### Substitution energy, distance to the site's neighbours and change in volume per atom of bismuth-doped crystals, as calculated

What you see in the table are the substitution energy, distance to the site's neighbours and change in volume per atom of 11 bismuth-doped crystals, calculated with PBE+D3(BJ) using the unnamed plane-wave code.

```json
[
  {"crystal": "NbWO4", "crystal structure": "P-6m2", "defect": "Bi-doped, +1.5% biaxial strain in the (0001) plane, cell of 24 atoms", "substitution energy (eV)": 6.05, "mean distance to neighbours (Å)": 2.301, "change in volume (%)": 0.19},
  {"crystal": "GaSe", "crystal structure": "R3m", "defect": "Bi-doped, +2% biaxial strain in the (0001) plane, cell of 28 atoms", "substitution energy (eV)": 1.89, "mean distance to neighbours (Å)": 2.684, "change in volume (%)": -0.10},
  {"crystal": "Ga4Te3Se", "crystal structure": "P3m1", "defect": "Bi-doped, cell of 32 atoms", "substitution energy (eV)": 1.49, "mean distance to neighbours (Å)": 2.702, "change in volume (%)": 1.14},
  {"crystal": "WMo3Se6S2", "crystal structure": "Cm", "defect": "Bi-doped, cell of 24 atoms", "substitution energy (eV)": 5.35, "mean distance to neighbours (Å)": 2.715, "change in volume (%)": 5.17},
  {"crystal": "PtTe2", "crystal structure": "CdI2 type", "defect": "Bi-doped, cell of 27 atoms", "substitution energy (eV)": 0.06, "mean distance to neighbours (Å)": 2.784, "change in volume (%)": 0.38},
  {"crystal": "Mo2Te3Se", "crystal structure": "P3m1", "defect": "Bi-doped, cell of 24 atoms", "substitution energy (eV)": 1.77, "mean distance to neighbours (Å)": 2.810, "change in volume (%)": 1.21},
  {"crystal": "Mo2TeSe3", "crystal structure": "P3m1", "defect": "Bi-doped, −1.5% biaxial strain in the (0001) plane, cell of 24 atoms", "substitution energy (eV)": 2.00, "mean distance to neighbours (Å)": 2.846, "change in volume (%)": 1.94},
  {"crystal": "WSeS", "crystal structure": "P-6m2", "defect": "Bi-doped, cell of 24 atoms", "substitution energy (eV)": 2.43, "mean distance to neighbours (Å)": 2.870, "change in volume (%)": 2.39},
  {"crystal": "NbWTeSe3", "crystal structure": "P3m1", "defect": "Bi-doped, cell of 24 atoms", "substitution energy (eV)": 3.45, "mean distance to neighbours (Å)": 2.967, "change in volume (%)": 2.85},
  {"crystal": "HfSe2", "crystal structure": "CdI2 type", "defect": "Bi-doped, cell of 27 atoms", "substitution energy (eV)": 2.68, "mean distance to neighbours (Å)": 3.002, "change in volume (%)": 0.36},
  {"crystal": "PbI2", "crystal structure": "P6_3mc", "defect": "Bi-doped, cell of 24 atoms", "substitution energy (eV)": 1.79, "mean distance to neighbours (Å)": 3.191, "change in volume (%)": 0.52}
]
```

Of all the crystals here, Bi-doped NbWO4 has the highest substitution energy, at 6.05 eV, and Bi-doped PtTe2 has the lowest, at 0.06 eV. Knowing the change in volume per atom of a crystal here doesn't let you guess its substitution energy. There is no clear pattern between them. Group the crystals into those that contain tungsten, 4 of them, and the others. The mean substitution energy is 4.32 eV for the first group and 1.67 eV for the second.

Each defect is neutral, and its energy is given for atoms exchanged with the pure elements.